**Crystals of space group P-3m1: elastic constant C33 and longitudinal speed of sound**

The following table holds calculated values. It gives the elastic constant C33 and longitudinal speed of sound for 14 crystals of space group P-3m1. The calculations used SevenNet-l3i5 in SevenNet.

```
crystal,C33 (GPa),longitudinal speed of sound (km/s)
TiAl4C4,325.5,9.7
Sr3ZrNb2O9,227.4,6.8
FeCo2Si6,242.5,6.6
Ba2SrNb3O9,244.2,6.6
Hf2CrN3,384.0,6.2
Cr3NiAs4,141.5,5.0
SrCd2F6,122.1,4.8
TaW2N3,653.2,4.6
Dy2CF2,133.1,4.6
MnCdS2,115.1,4.2
Cd2HgF6,111.0,4.2
ZnNiSn2,129.8,3.5
MnNiBi2,128.8,3.3
Cr3NiBi4,84.4,3.0
```

- Among these crystals, the longitudinal speed of sound is highest for TiAl4C4 (9.7 km/s). It is lowest for Cr3NiBi4 (3.0 km/s).
- The table shows a tendency. The elastic constant C33 mostly grows with the longitudinal speed of sound.
- Sr3ZrNb2O9 and TaW2N3 form an exception. Sr3ZrNb2O9 has the higher longitudinal speed of sound of the two, with 6.8 km/s against 4.6 km/s. Its elastic constant C33, however, is lower, with 227.4 GPa against 653.2 GPa.
- Consider the 4 crystals that contain nickel. Their longitudinal speed of sound has a mean of 3.7 km/s. The other crystals have a mean longitudinal speed of sound of 5.8 km/s.